The table below lists the density, Fermi velocity and mean nearest-neighbour distance of 16 crystals that contain cadmium, all calculated with PBEsol in VASP 6.6.1.

| crystal | density (g/cm³) | mean Fermi velocity (×10⁵ m/s) | mean nearest-neighbour distance (Å) |
|---|---|---|---|
| LiCdH2 (P4/mmm) | 4.37 | 9.186 | 2.08 |
| MgGaCd (I-4m2) | 5.02 | 11.194 | 2.82 |
| MgCdGe (I-4m2) | 5.21 | 8.620 | 2.79 |
| Al2CdCu (P-3m1) | 5.27 | 10.053 | 2.50 |
| LiCd (R-3m) | 5.29 | 9.568 | 2.96 |
| LiCd (CsCl type) | 5.75 | 11.154 | 2.82 |
| Na2CdPb (F-43m) | 6.11 | 7.397 | 3.18 |
| MgCdTe2 (P4/mmm) | 6.12 | 4.211 | 2.98 |
| CrCdTeS (P3m1) | 6.38 | 3.481 | 2.63 |
| CdSnTe2 (P4/mmm) | 6.99 | 6.558 | 3.07 |
| BaCdPb2 (Amm2) | 7.80 | 5.770 | 3.20 |
| InCd2 (I4/mmm) | 8.18 | 12.109 | 2.87 |
| HgCdTe2 (R-3m) | 8.69 | 6.580 | 3.00 |
| CdCu3 (Pmmm) | 9.39 | 10.624 | 2.53 |
| CdPb (R-3m) | 10.14 | 11.400 | 3.29 |
| CdAu (Pmma) | 14.08 | 11.540 | 2.90 |

InCd2 stands out with the highest Fermi velocity in the table (12.109 ×10⁵ m/s), and CrCdTeS has the lowest Fermi velocity (3.481 ×10⁵ m/s). There is no clear link between the Fermi velocity and the density in these results. Take CdPb and CdAu. Their Fermi velocity is almost the same, 11.400 ×10⁵ m/s and 11.540 ×10⁵ m/s, but the density comes out clearly different, 10.14 g/cm³ and 14.08 g/cm³. The 4 crystals that contain tellurium have a mean Fermi velocity of 5.207 ×10⁵ m/s, compared with 9.885 ×10⁵ m/s for the rest.